The following data cover 9 crystals of space group R3m. Their effective electron mass, effective hole mass and minimum direct gap were calculated with LDA, using VASP. All crystal structures were relaxed beforehand with PBE. Mean atomic masses are taken from the formulae and do not come from the calculations.

| crystal | electron mass (mₑ) | hole mass (mₑ) | mean atomic mass (u) | minimum direct gap (eV) |
|---|---|---|---|---|
| LiGaAsI | 0.06 | 0.14 | 70 | 0.56 |
| AlGa2In2P5 | 0.08 | 0.20 | 55 | 0.71 |
| MgAlInO4 | 0.30 | 2.57 | 33 | 2.60 |
| Al2AsP | 0.32 | 0.26 | 40 | 1.97 |
| Al3Ga2AsP4 | 0.35 | 0.23 | 42 | 1.23 |
| MgPbSeS | 0.37 | 1.00 | 86 | 2.01 |
| Sc3AlGaN5 | 0.39 | 0.65 | 30 | 1.44 |
| Sc3AlInN5 | 0.46 | 0.60 | 35 | 1.55 |
| TiSnPb2O6 | 0.91 | 0.87 | 68 | 2.54 |

There is a general tendency for a larger minimum direct gap to be accompanied by a larger effective hole mass. One departure from the tendency involves Al2AsP and Sc3AlGaN5. Although Al2AsP has the larger minimum direct gap of the two, at 1.97 eV against 1.44 eV, its effective hole mass of 0.26 mₑ is smaller than the 0.65 mₑ of Sc3AlGaN5. The values of effective hole mass span the interval between LiGaAsI, with 0.14 mₑ, and MgAlInO4, with 2.57 mₑ.